### Bulk modulus, shear modulus and mean nearest-neighbour distance across a set of crystals that contain titanium

The table below lists the bulk modulus, shear modulus and mean nearest-neighbour distance of 11 crystals that contain titanium. All values were calculated with PET-OMAD-S in UPET 0.3.1.

| crystal | structure | bulk modulus (GPa) | shear modulus (GPa) | mean nearest-neighbour distance (Å) |
|---|---|---|---|---|
| Ti3WSi4 | Pm | 165 | 102.93 | 2.46 |
| ZrTiSi2Ge2 | C2 | 120 | 83.35 | 2.64 |
| TiFe | CsCl type | 186 | 88.77 | 2.53 |
| ZrTiGe2 | P4/mmm | 114 | 44.49 | 2.64 |
| ZrTi3Ge2 | I4mm | 121 | 55.20 | 2.67 |
| Ti4V3N7 | C2/m | 273 | 144.56 | 2.04 |
| Ti3WSi8 | Amm2 | 146 | 88.47 | 2.48 |
| Ti5AlSb2 | I4/mcm | 116 | 61.06 | 2.69 |
| LuTiN2 | P4/mmm | 202 | 179.04 | 2.21 |
| TiTaSiGe | Pmm2 | 150 | 66.79 | 2.61 |
| HfTiS4 | Pc | 78 | 37.59 | 2.44 |

The crystal with the highest shear modulus is LuTiN2 (179.04 GPa), and the one with the lowest shear modulus is HfTiS4 (37.59 GPa). The shear modulus and the bulk modulus tend to go together here. In most cases, a crystal whose shear modulus is higher also has a bulk modulus that is higher, although there can be exceptions. Ti3WSi4 does not follow this pattern. Its shear modulus of 102.93 GPa is higher than the 88.77 GPa of TiFe, yet its bulk modulus, 165 GPa, is lower than that of TiFe (186 GPa). It helps to compare groups. Among the 4 crystals that contain germanium, the shear modulus averages 62.46 GPa, whereas the remaining crystals average 100.35 GPa.